Calculated gap between filled and empty levels, distance to the site's neighbours and maximum atomic spin moment for antimony-doped crystals

Calculated values of gap between filled and empty levels, distance to the site's neighbours and maximum atomic spin moment for 14 antimony-doped crystals follow. Method: PBE, program: unnamed code.

```
crystal     crystal structure                                                              defect  gap between filled and empty levels (eV)  mean distance to neighbours (Å)  max. spin moment of an atom (μB)
TiSiO4                     P2                                          Sb-doped, cell of 36 atoms                                     0.557                           1.9772                             0.152
MgCdSe2                  P3m1                                          Sb-doped, cell of 36 atoms                                     0.000                           2.7888                             0.210
ZnCr2S4                spinel                                          Sb-doped, cell of 28 atoms                                     0.000                           2.6170                             2.719
TiSe2O6                P2_1/c                                          Sb-doped, cell of 36 atoms                                     0.118                           2.1572                             0.137
Mg2SiSnO6                  R3                                          Sb-doped, cell of 40 atoms                                     0.000                           2.1257                             0.129
Na2CoSnO4                C2/m                                          Sb-doped, cell of 32 atoms                                     0.098                           2.2967                             2.303
CdSnF6                    R-3  Sb-doped, +3% biaxial strain in the (0001) plane, cell of 32 atoms                                     0.000                           2.0439                             0.140
HfSn3S8                  R-3m                                          Sb-doped, cell of 48 atoms                                     0.093                           2.9396                             0.176
Ba2YInTe5              Cmc2_1                                          Sb-doped, cell of 36 atoms                                     0.119                           3.0931                             0.305
Rb5CuSe3                P-62m                                          Sb-doped, cell of 27 atoms                                     0.155                           2.5286                             0.157
ZrTi2Pb3O9               Cmm2                                          Sb-doped, cell of 30 atoms                                     0.073                           1.9562                             0.102
SiO2                       C2                                          Sb-doped, cell of 24 atoms                                     0.588                           2.0040                             0.194
MgZnCd4Te6                 Cm                                          Sb-doped, cell of 36 atoms                                     0.137                           3.0950                             0.314
MgTiO3                    R-3                                          Sb-doped, cell of 40 atoms                                     0.000                           2.2467                             0.127
```

Where the distance to the site's neighbours is larger, the maximum atomic spin moment is usually larger too. Sb-doped HfSn3S8 and Sb-doped Na2CoSnO4 go against this: Sb-doped HfSn3S8 has the larger distance to the site's neighbours (2.9396 Å against 2.2967 Å), yet its maximum atomic spin moment is smaller, 0.176 μB against 2.303 μB. Sb-doped ZnCr2S4 has the largest maximum atomic spin moment in the table, 2.719 μB, and Sb-doped ZrTi2Pb3O9 the smallest, 0.102 μB.